Calculated density of states near the Fermi level and lattice parameter a for crystals with the rock-salt structure

For 9 crystals with the rock-salt structure, the table gives the density of states near the Fermi level and lattice parameter a as calculated with PW91 in GPAW 26.7.0.

```
crystal	DOS within 0.2 eV of the Fermi level (states/eV per atom)	a (Å)
FeO	0.67	4.315
ZrB	0.60	4.900
GaP	0.56	5.178
NbC	0.37	4.479
SnAs	0.33	5.798
ZrC	0.15	4.701
TiC	0.15	4.335
HfC	0.14	4.657
InN	0.01	4.697
```

SnAs tops the table in lattice parameter a with 5.798 Å, while FeO is at the bottom with 4.315 Å. No clear trend connects lattice parameter a with density of states near the Fermi level in this table. The lattice parameter a averages 4.543 Å among the 4 crystals that contain carbon and 4.978 Å among the rest. The lattice parameter a of FeO and of TiC is almost equal, 4.315 Å and 4.335 Å, yet the density of states near the Fermi level differs clearly, 0.67 states/eV per atom against 0.15 states/eV per atom. Down the group, the lattice parameter a goes up at some steps and down at others: TiC 4.335 Å, ZrC 4.701 Å, HfC 4.657 Å.